r2SCAN+D3(BJ) calculations with the unnamed plane-wave code were performed for 12 crystals of four elements, and the resulting density, Debye temperature, minimum direct gap and elastic constant C33 are given in the table.

| crystal | density (g/cm³) | elastic Debye temperature (K) | minimum direct gap (eV) | C33 (GPa) |
|---|---|---|---|---|
| Al3Ga2InP6 (P31m) | 3.441 | 453.65 | 2.1 | 185.3 |
| Mg2TiSiO6 (R3) | 3.913 | 839.43 | 4.0 | 317.8 |
| Al3Ga2InAs6 (P31m) | 4.654 | 347.80 | 1.3 | 157.8 |
| Al3Ga2InN6 (P31m) | 5.085 | 678.72 | 2.7 | 380.8 |
| Sr3LiSbO6 (R-3c) | 5.299 | 444.85 | 4.5 | 191.6 |
| ScInCu2O4 (P-3m1) | 5.583 | 399.00 | 1.6 | 383.3 |
| Sr3LiTaO6 (R-3c) | 5.922 | 418.44 | 4.4 | 190.7 |
| AlInCu2O4 (P-3m1) | 5.946 | 439.08 | 1.9 | 479.3 |
| ScGaAu2S4 (P-3m1) | 6.302 | 228.12 | 1.3 | 309.5 |
| GaInCu2O4 (P-3m1) | 6.424 | 393.99 | 1.5 | 439.5 |
| LuInCu2O4 (P-3m1) | 7.158 | 322.74 | 1.4 | 342.9 |
| ScGaAu2O4 (P-3m1) | 9.321 | 332.57 | 2.1 | 439.8 |

With 839.43 K, the Debye temperature of Mg2TiSiO6 is the highest in the set. The lowest Debye temperature, 228.12 K, is calculated for ScGaAu2S4. A higher Debye temperature is generally accompanied by a larger minimum direct gap, although the trend is not strict. One counterexample is found in Al3Ga2InP6, whose Debye temperature is higher than that of Sr3LiTaO6 (453.65 K against 418.44 K) while its minimum direct gap is smaller (2.1 eV against 4.4 eV). A further exception was found for ScInCu2O4 and ScGaAu2O4. The higher Debye temperature was obtained for ScInCu2O4 (399.00 K against 332.57 K), yet its minimum direct gap (1.6 eV) is smaller than that of ScGaAu2O4 (2.1 eV). Similar Debye temperatures are obtained for Sr3LiSbO6 and AlInCu2O4 (444.85 K against 439.08 K), whereas their minimum direct gaps are clearly distinct (4.5 eV against 1.9 eV). When the crystals are divided according to whether they contain scandium, mean Debye temperatures of 319.90 K (for the 3 that do) and 482.08 K (for the others) are obtained. In the series Al3Ga2InN6 678.72 K, Al3Ga2InP6 453.65 K, Al3Ga2InAs6 347.80 K, where a single element is replaced by the next member down its group, the Debye temperature decreases at every step.